**Calculated values of effective hole mass and formation energy across crystals of space group R-3m that contain chlorine**

For 14 crystals of space group R-3m that contain chlorine, we report the effective hole mass and formation energy as obtained from calculations with PBEsol, run in Quantum ESPRESSO 7.5.

| crystal | hole mass (mₑ) | formation energy (eV/atom) |
|---|---|---|
| Na2HCl | 2.0 | -1.00 |
| Cs4MnAs2Cl12 | 1.4 | -1.44 |
| Cs4GaPCl12 | 2.7 | -1.45 |
| Ba2SbCl | 0.6 | -1.63 |
| Na4TlBrCl4 | 4.2 | -1.64 |
| Sr10As5Br4Cl | 0.6 | -1.66 |
| Cs4NbGaCl12 | 2.9 | -1.68 |
| Cs4TaGaCl12 | 2.9 | -1.71 |
| Cs2LiGaCl6 | 1.6 | -1.73 |
| Cs2LiInCl6 | 1.6 | -1.74 |
| Li5BrCl4 | 0.8 | -1.85 |
| K5ICl4 | 1.1 | -1.92 |
| CsMgCl3 | 1.6 | -2.04 |
| Cs2LiScCl6 | 1.6 | -2.17 |

In this table, the effective hole mass and the formation energy show no clear relation to each other.